**Calculated values of elastic constant C13, Young's modulus and volume per atom for crystals that contain silicon**

We calculate the elastic constant C13, Young's modulus and volume per atom of 12 crystals that contain silicon with PET-OMAD-S in UPET, and the table below gives the results.

\begin{tabular}{lrrrr}
\hline
crystal & structure & C13 (GPa) & Young's modulus (GPa) & volume per atom (Å³) \\
\hline
CuSiP2 & I-42d & 87.08 & 47.12 & 17.5 \\
Si7Sn3 & I-4m2 & 53.87 & 77.24 & 23.8 \\
LaNi2Si2 & I4/mmm & 89.69 & 149.60 & 15.8 \\
SiSn3Pb6 & R3m & 24.57 & 32.56 & 36.9 \\
SiC3 & P-4m2 & 132.39 & 563.45 & 7.9 \\
LiLaSi & P6\_3/mmc & 37.81 & 81.46 & 21.8 \\
Hf4Ta5NbSi6 & P3 & 79.58 & 201.17 & 16.6 \\
VSi2 & I4/mmm & 86.83 & 303.22 & 12.5 \\
TiMoSiGe & P-6m2 & 149.49 & 165.39 & 15.2 \\
Ta6Si2B & P-62m & 140.10 & 274.72 & 15.1 \\
MgSiSe3 & R-3 & 38.89 & 81.43 & 20.9 \\
SiGe4Sn & P3m1 & 34.76 & 82.23 & 24.1 \\
\hline
\end{tabular}

SiC3 gives the smallest volume per atom we find in this table, 7.9 Å³, while SiSn3Pb6 gives the largest volume per atom, 36.9 Å³. We see volume per atom and Young's modulus move in opposite directions in most rows: a crystal with a larger volume per atom usually has a lower Young's modulus. SiGe4Sn and CuSiP2 go against this tendency. The volume per atom of SiGe4Sn is larger (24.1 Å³ against 17.5 Å³), yet its Young's modulus is higher (82.23 GPa against 47.12 GPa).